We consider 14 crystals of space group P1. Their Young's modulus, longitudinal speed of sound, mean nearest-neighbour distance and Poisson's ratio were calculated with SevenNet 0.13.0 at the SevenNet-l3i5+D3(BJ) level and are listed below.

```
crystal         Young's modulus (GPa)  longitudinal speed of sound (km/s)  mean nearest-neighbour distance (Å)  Poisson's ratio
Si11GeN16                         313                                10.7                               1.7340           0.2614
Mg4Si3GeN8                        245                                 9.3                               1.8331           0.2625
Mg4SiGe3N8                        218                                 8.2                               1.8789           0.2713
Al3InP2O10                        170                                 6.9                               1.6718           0.2288
Mg3Ti2ZnSi2O12                    135                                 6.8                               1.7820           0.2745
Ta6NbSbN8O8                       169                                 6.1                               1.9490           0.3625
Mg3ZnSi2Sn2O12                    121                                 6.0                               1.8411           0.3064
Al5Ga2InSb4As4                     41                                 4.1                               2.5261           0.3843
ZrSi3Sn2O12                        59                                 4.1                               1.7180           0.1975
HfTi3Se8                           72                                 4.1                               2.5356           0.3309
Al5GaIn2Sb4As4                     38                                 4.0                               2.5332           0.3859
BaSr3Sn4O8                         61                                 3.7                               2.2208           0.2826
Hf3TiSe8                           72                                 3.6                               2.6049           0.3201
Ba3SrSn4O8                         58                                 3.6                               2.2323           0.2888
```

As the Poisson's ratio increases, the mean nearest-neighbour distance mostly increases too. Compare Al5Ga2InSb4As4 with Hf3TiSe8. The Poisson's ratio is higher for Al5Ga2InSb4As4 (0.3843, against 0.3201), while the mean nearest-neighbour distance of Al5Ga2InSb4As4 is smaller (2.5261 Å, against 2.6049 Å).